Maximum shift of a host atom, outward shift of the neighbours and maximum gap near the Fermi level computed for a set of point defects in crystals that contain oxygen

This table collects calculated maximum shift of a host atom, outward shift of the neighbours and maximum gap near the Fermi level for 12 point defects in crystals that contain oxygen, obtained with PBE in VASP.

```
crystal,crystal structure,defect,max. shift of a host atom (Å),mean outward shift of neighbours (Å),max. gap near the Fermi level (eV)
MgBe3O4,Cm,"Mg-on-Be antisite (site 3 of 3), cell of 32 atoms",0.22,0.18,5.453
ZrHfO4,P2_1/m,"Hf-on-Zr antisite, cell of 24 atoms",0.02,-0.01,4.328
ZrHfGe2O8,I-4,"Hf-on-Ge antisite (site 2 of 2), cell of 24 atoms",0.18,0.17,4.080
La2LuY3O9,Cm,"La-on-Y antisite (site 1 of 3), cell of 30 atoms",0.14,0.08,3.684
LiGeBO4,I-4,"Li-on-Ge antisite, cell of 35 atoms",0.20,0.15,3.623
YAl3O6,C2/m,"O vacancy (next to 4 Al), cell of 29 atoms",0.40,-0.01,3.054
Li2TaNbO6,R3,"O vacancy (site 2 of 2), cell of 39 atoms",0.14,0.06,2.982
Y2TaNbO8,C2,"Nb-on-Y antisite (site 2 of 2), cell of 24 atoms",0.10,-0.07,2.753
Mg5ZnO6,C2/m,"O vacancy (next to 5 Mg and 1 Zn), cell of 35 atoms",0.48,-0.03,2.667
Zr2HfTiO8,I-4,"O vacancy (4-fold site), cell of 23 atoms",0.18,-0.13,2.400
Rb3AuO2,R-3c,"O vacancy, cell of 23 atoms",1.17,-1.17,1.448
CrInH2O4,Pm,"Cr-on-In antisite, cell of 32 atoms",0.16,-0.13,1.099
```

Crystals with a larger maximum gap near the Fermi level tend to have a larger outward shift of the neighbours. The Hf-on-Zr antisite in ZrHfO4 has a larger maximum gap near the Fermi level than the Li-on-Ge antisite in LiGeBO4, 4.328 eV against 3.623 eV. Its outward shift of the neighbours is nevertheless smaller, -0.01 Å against 0.15 Å.